### Table of minimum direct gap, electron affinity and ionisation energy for films with (100) faces

We calculated minimum direct gap, electron affinity and ionisation energy for 8 films with (100) faces. The method was PBEsol. The program was CP2K 2026.2. The results are listed below. The input structures had been relaxed with PBE.

| crystal | crystal structure | film | minimum direct gap (eV) | electron affinity (eV) | ionisation energy (eV) |
|---|---|---|---|---|---|
| TaVO5(100) | Pmn2_1 | 3.8 Å | 2.2 | 4.9 | 7.11 |
| Al3Ga2As3P2(100) | Imm2 | 8.0 Å | 1.2 | 4.3 | 5.44 |
| Na3PSe4(100) | P-42_1c | 11.1 Å | 1.4 | 4.0 | 5.41 |
| Cs2Se3(100) | Cmc2_1 | 12.2 Å | 0.8 | 3.5 | 4.39 |
| MgSiO3(100) | C2/m | 18.8 Å | 4.4 | 3.5 | 7.73 |
| Si4GeSn(100) | Imm2 | 4.0 Å, H-capped | 1.5 | 3.3 | 4.76 |
| SiO2(100) | P2_1 | 4.4 Å | 5.3 | 3.1 | 8.36 |
| Mg2HF3(100) | – | 9 Å, H at the surface | 5.0 | 2.3 | 6.51 |

- Where the minimum direct gap is larger, the ionisation energy is usually higher too.
- Compare Si4GeSn(100) with Al3Ga2As3P2(100). The minimum direct gap of Si4GeSn(100), 1.5 eV, is larger than the 1.2 eV of Al3Ga2As3P2(100). The ionisation energy of Si4GeSn(100), 4.76 eV, is lower than the 5.44 eV of Al3Ga2As3P2(100). This goes against the tendency.
- The ionisation energy ranges from 4.39 eV for Cs2Se3(100) to 8.36 eV for SiO2(100).